For 11 crystals of space group P3m1 we compute the density of states near the Fermi level and density with PBE, using GPAW, and collect the results in the table below.

| crystal | DOS within 0.2 eV of the Fermi level (states/eV per atom) | density (g/cm³) |
|---|---|---|
| Si5C | 0.10 | 2.47 |
| Si6GeC | 0.10 | 2.88 |
| InBP2 | 0.10 | 4.25 |
| Si3Ge4Sn | 0.09 | 4.29 |
| SiGe3Sn4 | 0.03 | 5.11 |
| AlIn2BiP2 | 0.20 | 5.18 |
| TaSi2C3 | 0.40 | 6.42 |
| Al3CuIr | 0.20 | 7.14 |
| CoCu2AuSn4 | 0.43 | 9.08 |
| TiTaCo | 1.43 | 10.53 |
| NbWC | 0.37 | 12.02 |

The density and the density of states near the Fermi level largely move together: where the density is higher, the density of states near the Fermi level is usually higher too. SiGe3Sn4 and Si5C depart from the trend. With a density of 5.11 g/cm³, SiGe3Sn4 exceeds Si5C (2.47 g/cm³), yet the density of states near the Fermi level of SiGe3Sn4, 0.03 states/eV per atom, is lower than that of Si5C, 0.10 states/eV per atom.

Likewise, Si3Ge4Sn reaches a higher density than Si6GeC (4.29 g/cm³ versus 2.88 g/cm³) and still has a lower density of states near the Fermi level, with 0.09 states/eV per atom against 0.10 states/eV per atom. TiTaCo shows the highest density of states near the Fermi level in the table (1.43 states/eV per atom), while SiGe3Sn4 shows the lowest (0.03 states/eV per atom).